### Ionisation energy and band gap for a set of films that contain sodium

The table lists the ionisation energy and band gap of 15 films that contain sodium, calculated with HSE06@PBE in GPAW 26.7.0. The crystal structures were relaxed beforehand with PBE.

| crystal | crystal structure | film | ionisation energy (eV) | band gap (eV) |
|---|---|---|---|---|
| NaSbSeS(11-20) | R3m | 8.1 Å | 4.9 | 2.1 |
| NaBiO2(001) | C2/c | 7.2 Å | 5.1 | 2.2 |
| NaS(11-20) | P6_3/mmc | 11.3 Å | 4.8 | 2.2 |
| K4Na2Te3(110) | – | 8 Å, K at the surface | 4.1 | 2.5 |
| KNaTe(001) | Pnma | 9.4 Å | 4.0 | 2.5 |
| Na2S(110) | antifluorite | 11.6 Å | 5.3 | 3.1 |
| Na3Ag2F5(010) | Immm | 7.3 Å | 6.7 | 3.4 |
| Na2Nb2SO5(10-11) | – | 9 Å, S at the surface | 7.1 | 4.3 |
| Na5I2Cl3(100) | C2/m | 18.4 Å | 7.2 | 4.5 |
| NaC(110) | I4_1/acd | 4.8 Å | 5.6 | 4.8 |
| NaBr(001) | rock salt | 12.1 Å | 7.3 | 5.3 |
| NaCl(110) | – | 8 Å, Na at the surface | 7.4 | 5.6 |
| CsNaCl2(11-20) | R-3m | 8.9 Å | 6.9 | 5.7 |
| KNaCl2(11-20) | R-3m | 4.3 Å | 7.3 | 5.8 |
| NaF(001) | rock salt | 4.7 Å | 8.6 | 7.5 |

NaF(001) has the highest ionisation energy in the table, 8.6 eV, and KNaTe(001) the lowest, 4.0 eV. In most pairs of crystals, the one with the higher ionisation energy also has the larger band gap. NaSbSeS(11-20) goes against this: its ionisation energy is higher than that of KNaTe(001) (4.9 eV against 4.0 eV), yet its band gap is smaller (2.1 eV against 2.5 eV). The same holds for NaBiO2(001) relative to K4Na2Te3(110): with 5.1 eV against 4.1 eV, NaBiO2(001) has the higher ionisation energy, and its band gap is nevertheless smaller, at 2.2 eV against 2.5 eV. For the 4 crystals that contain chlorine, the ionisation energy averages 7.2 eV. For the others it averages 5.8 eV.